The table lists the lattice parameter a and density of states near the Fermi level of 7 crystals of space group P6_3/mmc that contain platinum, calculated with PBE in GPAW.

```
crystal  a (Å)  DOS within 0.2 eV of the Fermi level (states/eV per atom)
Pt2B      2.94                                                      0.574
Pt2Si3    3.94                                                      0.310
Pt2Si     4.09                                                      0.410
Pt2Ge     4.24                                                      0.531
Li2Pt     4.33                                                      0.152
MnGaPt    4.36                                                      0.622
MnInPt    4.61                                                      0.560
```

The table shows no clear relation between density of states near the Fermi level and lattice parameter a.